For this exercise we take 6 crystals of four elements and tabulate their bulk modulus, shear modulus, Poisson's ratio and formation energy. Every value was calculated with PBEsol+D3(BJ), using VASP 6.6.1.

| crystal | structure | bulk modulus (GPa) | shear modulus (GPa) | Poisson's ratio | formation energy (eV/atom) |
|---|---|---|---|---|---|
| MgGeAsP | I2_12_12_1 | 66.67 | 26.53 | 0.32 | -0.217 |
| MgCdHgTe3 | P3m1 | 44.10 | 12.56 | 0.37 | -0.355 |
| InCuSeS | Pmm2 | 75.97 | 23.27 | 0.36 | -0.439 |
| LaAl2SbO6 | P4/mmm | 216.34 | 136.94 | 0.24 | -2.814 |
| MgCdHgSe3 | P3m1 | 54.33 | 13.73 | 0.38 | -0.587 |
| Cd4TeSe2S | P-42m | 56.20 | 14.45 | 0.38 | -0.452 |

Looking down the bulk modulus column, the values run from 44.10 GPa for MgCdHgTe3 up to 216.34 GPa for LaAl2SbO6. As a general tendency, where the shear modulus is higher, the bulk modulus is higher too. Compare MgGeAsP with InCuSeS: MgGeAsP has the higher shear modulus, 26.53 GPa as against 23.27 GPa, and yet its bulk modulus (66.67 GPa) is lower than that of InCuSeS (75.97 GPa).